**Maximum zone-centre phonon frequency without LO shift, minimum optical phonon frequency, volume per atom and lattice thermal conductivity at 300 K for a set of crystals that contain zinc**

Each row gives maximum zone-centre phonon frequency without LO shift, minimum optical phonon frequency, volume per atom and lattice thermal conductivity at 300 K for one of 8 crystals that contain zinc. The values come from PBEsol calculations in the unnamed code.

| crystal | structure | max. phonon at Γ, no LO shift (cm⁻¹) | min. optical phonon at Γ (cm⁻¹) | volume per atom (Å³) | lattice thermal conductivity at 300 K (W/(m K)) |
|---|---|---|---|---|---|
| MgZn5Te6 | Pmm2 | 268.15 | 33.9 | 28.8 | 12 |
| MgZn3Te2Se2 | P3m1 | 320.70 | 32.0 | 26.2 | 6 |
| ZnCd2Se3 | P3m1 | 218.22 | 31.1 | 26.1 | 5 |
| ZnCu2PbS4 | I-4 | 305.72 | 71.2 | 20.2 | 7 |
| Cu2ZnSnS4 | P-42c | 347.01 | 65.0 | 19.4 | 12 |
| ZnAs | Pbca | 251.29 | 50.5 | 19.0 | 3 |
| ZnCu2SiS4 | I-4 | 481.25 | 79.8 | 17.5 | 9 |
| MgZn2O3 | Cmc2_1 | 586.32 | 77.8 | 11.8 | 25 |

The volume per atom ranges from 11.8 Å³ for MgZn2O3 to 28.8 Å³ for MgZn5Te6. A higher minimum optical phonon frequency tends to go with a smaller volume per atom. This is a tendency, not a strict rule. Compare MgZn5Te6 with ZnCd2Se3. The minimum optical phonon frequency is 33.9 cm⁻¹ for MgZn5Te6 and 31.1 cm⁻¹ for ZnCd2Se3. The volume per atom is 28.8 Å³ for MgZn5Te6 and 26.1 Å³ for ZnCd2Se3, so MgZn5Te6 has the larger volume per atom despite its higher minimum optical phonon frequency.